The table below gives the volume per atom and density of 10 crystals that contain tungsten. I calculated all values with PET-OMAD-S+D3(BJ) in UPET 0.3.1.

| crystal | volume per atom (Å³) | density (g/cm³) |
|---|---|---|
| WTeSe (P6_3mc) | 20.737 | 10.421 |
| W2TeSe3 (P3m1) | 19.819 | 10.225 |
| W3MoSe8 (Pmm2) | 18.790 | 9.421 |
| WMoSe4 (Pmma) | 18.740 | 8.797 |
| WSeS (Imm2) | 17.734 | 9.204 |
| W2Mo2TeS7 (P3m1) | 17.152 | 7.354 |
| W2SeS3 (P3m1) | 17.080 | 8.796 |
| W3MoSe2S6 (Cm) | 17.033 | 8.106 |
| Sr2ZnWO6 (Fm-3m) | 12.202 | 7.083 |
| MgWO4 (P2/c) | 10.760 | 7.000 |

Among these crystals, the density reaches its maximum of 10.421 g/cm³ for WTeSe and its minimum of 7.000 g/cm³ for MgWO4. As a tendency, the density and the volume per atom rise together: the crystals whose density is higher are mostly those whose volume per atom is larger. WSeS does not fit this tendency: its density is higher than that of WMoSe4 (9.204 g/cm³ against 8.797 g/cm³), yet its volume per atom is smaller (17.734 Å³ against 18.740 Å³). Density is the mean atomic mass divided by the volume per atom. When mass is given in u and volume in Å³, the quotient times 1.6605 yields g/cm³. The mean density is 9.281 g/cm³ for the 7 crystals that contain selenium and 7.146 g/cm³ for the others.